# Crystals that contain calcium: band gaps

For 18 crystals that contain calcium, the band gaps below were computed with PBE using FLEUR. Each structure was first relaxed with LDA. The mean atomic mass is not a calculated result but follows from the formula.

\begin{tabular}{lrrr}
\hline
crystal & structure & mean atomic mass (u) & band gap (eV) \\
\hline
CaHfCo5Ni5 & Cmm2 & 67 & 0.00 \\
CaCu2Si2 & I4/mmm & 45 & 0.00 \\
Ca2Au2Pb & P4/mbm & 136 & 0.00 \\
CaGe2 & P6/mmm & 62 & 0.00 \\
Ca2AgAu & Heusler & 96 & 0.00 \\
CaTaCo5Ni5 & Cmm2 & 67 & 0.00 \\
CaMn2BiSb & P3m1 & 96 & 0.00 \\
Ca2CuCl2O2 & I4/mmm & 35 & 0.00 \\
CaBe2As2 & P-3m1 & 42 & 0.60 \\
CaSnO3 & cubic perovskite & 41 & 2.18 \\
Ca2ZrPbO6 & P4/mmm & 47 & 2.33 \\
BaCaZr2O6 & Pm & 46 & 3.17 \\
CaZr2PbO6 & Pmm2 & 53 & 3.38 \\
CaO & rock salt & 28 & 3.63 \\
CaHfO3 & cubic perovskite & 53 & 3.78 \\
Ca2TaAlO6 & I4/m & 38 & 4.17 \\
CaMg4O5 & Immm & 22 & 4.53 \\
CaF2 & fluorite & 26 & 7.75 \\
\hline
\end{tabular}

The mean atomic mass mostly falls as the band gap rises: a larger band gap tends to come with a lower mean atomic mass. CaZr2PbO6 goes against this: its band gap is larger than that of Ca2CuCl2O2 (3.38 eV against 0.00 eV), yet its mean atomic mass is higher (53 u against 35 u). CaHfO3 is another exception: its band gap is larger than that of CaSnO3 (3.78 eV against 2.18 eV), yet its mean atomic mass of 53 u is higher than the 41 u of CaSnO3.